### Computed mean nearest-neighbour distance and density for a set of crystals that contain manganese

For 16 crystals that contain manganese, the mean nearest-neighbour distance and density were calculated with MACE-MPA-0. The program used was MACE 0.3.16. The table below shows the results. The column with the mean atomic mass was not calculated. It is obtained from the formula of each crystal.

| crystal | mean nearest-neighbour distance (Å) | mean atomic mass (u) | density (g/cm³) |
|---|---|---|---|
| MnPtSb (P4_2/mmc) | 2.7237 | 123.93 | 9.99 |
| ZrMnInAu (P4mm) | 2.8531 | 114.49 | 10.17 |
| TaMnAlCo (F-43m) | 2.5721 | 80.45 | 10.20 |
| NbMn (R-3m) | 2.6148 | 73.92 | 8.07 |
| MnAs (NiAs type) | 2.5492 | 64.93 | 6.53 |
| ScMn6Ge6 (P6/mmm) | 2.5417 | 62.34 | 7.29 |
| MnGaNi2 (I4/mmm) | 2.5416 | 60.51 | 8.25 |
| MnCo7 (Cmm2) | 2.4675 | 58.43 | 8.83 |
| Mn2FeCo5 (I4/mmm) | 2.4693 | 57.55 | 8.25 |
| VMnFe4 (P-6m2) | 2.4291 | 54.88 | 7.62 |
| MnZn4S5 (P3m1) | 2.3641 | 47.68 | 3.85 |
| MnAl2Fe (P4/mmm) | 2.4964 | 41.19 | 5.50 |
| YMnO3 (R-3c) | 2.0614 | 38.37 | 5.43 |
| ScMn2SbO6 (Fm-3m) | 2.1506 | 37.26 | 4.77 |
| Mn3Cr3O8 (R-3m) | 2.0490 | 32.06 | 4.63 |
| LiMnF3 (P6_322) | 2.0674 | 23.77 | 3.40 |

The mean atomic mass and the mean nearest-neighbour distance tend to rise together: a higher mean atomic mass usually goes with a larger mean nearest-neighbour distance. The tendency does not hold for MnCo7 and MnAl2Fe. For MnCo7, the mean atomic mass is 58.43 u and the mean nearest-neighbour distance is 2.4675 Å. For MnAl2Fe, they are 41.19 u and 2.4964 Å. So MnCo7 has the higher mean atomic mass but the smaller mean nearest-neighbour distance. Among these crystals, the mean nearest-neighbour distance ranges from 2.0490 Å for Mn3Cr3O8 to 2.8531 Å for ZrMnInAu.